I calculated the change in volume per atom, maximum atomic spin moment, maximum gap near the Fermi level and distance to the site's neighbours of 16 point defects in crystals that contain caesium with PBEsol in GPAW. The results are in the table.

```
crystal     crystal structure                                          defect  change in volume (%)  max. spin moment of an atom (μB)  max. gap near the Fermi level (eV)  mean distance to neighbours (Å)
CsReO4               I4_1/amd                      Mo-doped, cell of 24 atoms                  0.24                              0.15                               4.164                           1.7630
Cs2SiAs2                 Ibam                                        12.5% Sn                  3.16                              0.16                               0.605                           2.6298
CsMo3S3                P6_3/m                      Sb-doped, cell of 28 atoms                  2.68                              0.18                               0.486                           2.8175
Cs2S3                  Cmc2_1                                        16.7% As                  5.12                              0.21                               0.523                           2.1900
CsLaS2                   R-3m                       P-doped, cell of 28 atoms                  0.59                              0.24                               1.477                           2.9567
CsICl2                   R-3m                      Se-doped, cell of 32 atoms                 −1.32                              0.30                               1.510                           2.4023
CsMgF3       cubic perovskite                                          25% In                  7.49                              0.32                               3.187                           2.3059
CsBr                CsCl type                      Te-doped, cell of 32 atoms                  1.44                              0.33                               3.282                           3.7741
Cs2LiInCl4               P4mm                       S-doped, cell of 32 atoms                 −0.14                              0.40                               2.646                           2.4108
Cs2PdF6                 Fm-3m                      Au-doped, cell of 36 atoms                  0.85                              0.42                               0.851                           2.0363
Cs2BrCl                P4/mmm  25% S, +1.2% biaxial strain in the (001) plane                  0.24                              0.42                               3.664                           3.8851
CsCl                rock salt                       S-doped, cell of 32 atoms                  0.21                              0.43                               3.690                           3.4738
CsRbIBr                P4/mmm                       S-doped, cell of 32 atoms                 −0.41                              0.44                               2.956                           3.5991
Cs2NaScCl6              Fm-3m                      Ti-doped, cell of 40 atoms                 −0.76                              0.76                               2.944                           2.4136
Cs2PtH6                 Fm-3m                      Fe-doped, cell of 36 atoms                 −0.77                              2.04                               1.853                           1.5983
Cs2ReCl6                Fm-3m                       W-doped, cell of 36 atoms                  0.03                              2.12                               0.719                           2.3752
```

Cs2BrCl with 25% S has the largest distance to the site's neighbours in the table (3.8851 Å). The smallest distance to the site's neighbours belongs to Fe-doped Cs2PtH6 (1.5983 Å). The distance to the site's neighbours does not follow the maximum gap near the Fermi level in any clear way in this set. The 3 crystals that contain bromine have a mean distance to the site's neighbours of 3.7528 Å. For the others the mean is 2.4133 Å.